# Films that contain scandium compared by surface energy and mean nearest-neighbour distance

Here are 15 films that contain scandium with their surface energy and mean nearest-neighbour distance. Every value comes from a PET-MAD-S 1.6 calculation in UPET.

\begin{tabular}{lrrrr}
\hline
crystal & crystal structure & film & surface energy (J/m²) & mean nearest-neighbour distance (Å) \\
\hline
ScIn2Cu3O6(010) & C2/m & 14.8 Å & 1.06 & 1.90 \\
Sc2In(11-20) & P6\_3/mmc & 7.6 Å & 1.29 & 2.99 \\
YScN2(110) & P4/mmm & 11.8 Å & 1.10 & 2.27 \\
Sc3AlInN5(110) & I4mm & 8.9 Å & 1.13 & 2.12 \\
ScTaC2(11-20) & R-3m & 9.5 Å & 3.26 & 2.13 \\
ScCu2IN2(11-20) & P-6m2 & 6.5 Å & 0.57 & 2.08 \\
ScAuSi(11-20) & P-6m2 & 8.4 Å & 1.54 & 2.59 \\
ScTaRu2(110) & Heusler & 8.9 Å & 2.51 & 2.61 \\
LuScP2(110) & P4/mmm & 10.9 Å & 0.90 & 2.66 \\
ScSe(11-20) & NiAs type & 7.5 Å & 0.98 & 2.65 \\
NaY2ScS4(010) & C2/m & 3.9 Å & 0.93 & 2.60 \\
ScSb(001) & rock salt & 5.9 Å & 0.58 & 2.92 \\
LiSc2Ga2(100) & P4/mbm & 6.9 Å & 1.45 & 2.67 \\
ScInN2(110) & P4/mmm & 9.1 Å & 1.12 & 2.23 \\
ScZr3Si4(100) & Imm2 & 5.7 Å & 2.28 & 2.55 \\
\hline
\end{tabular}

The largest mean nearest-neighbour distance belongs to Sc2In(11-20), at 2.99 Å, and the smallest mean nearest-neighbour distance to ScIn2Cu3O6(010), at 1.90 Å. Sorting by mean nearest-neighbour distance does not put the surface energy in any recognisable order. ScTaRu2(110) and NaY2ScS4(010) have nearly the same mean nearest-neighbour distance, 2.61 Å and 2.60 Å, but clearly different surface energies, 2.51 J/m² and 0.93 J/m².